### Crystals of space group Cm, Debye temperature and mean nearest-neighbour distance

We calculated Debye temperature and mean nearest-neighbour distance for 9 crystals of space group Cm with PET-OMat-S, running UPET. The values follow. The mean atomic masses are fixed by the formulas and were not calculated.

| crystal | elastic Debye temperature (K) | mean nearest-neighbour distance (Å) | mean atomic mass (u) |
|---|---|---|---|
| Si4GeSn2C5 | 628 | 1.98 | 40.2 |
| Cr2WMoN4 | 691 | 2.07 | 55.0 |
| Mg6Te4SeS | 312 | 2.82 | 63.9 |
| CoRu | 503 | 2.53 | 80.0 |
| ZnIn2TeSe3 | 187 | 2.57 | 94.2 |
| Ta4Nb2N3 | 415 | 2.16 | 105.7 |
| CdSnPbSe3 | 175 | 2.91 | 112.5 |
| Cd5HgTe5S | 155 | 2.77 | 119.4 |
| Ba3SrPb4 | 130 | 3.41 | 166.1 |

The Debye temperature is highest for Cr2WMoN4 and lowest for Ba3SrPb4. Crystals with a higher mean atomic mass mostly have a lower Debye temperature.

Cr2WMoN4 and Si4GeSn2C5 go against this tendency. The mean atomic mass of Cr2WMoN4 is 55.0 u and that of Si4GeSn2C5 is 40.2 u, but the Debye temperature of Cr2WMoN4, 691 K, is higher than that of Si4GeSn2C5, 628 K. The Debye temperature averages 218 K among the 3 crystals that contain tellurium and 424 K among the rest.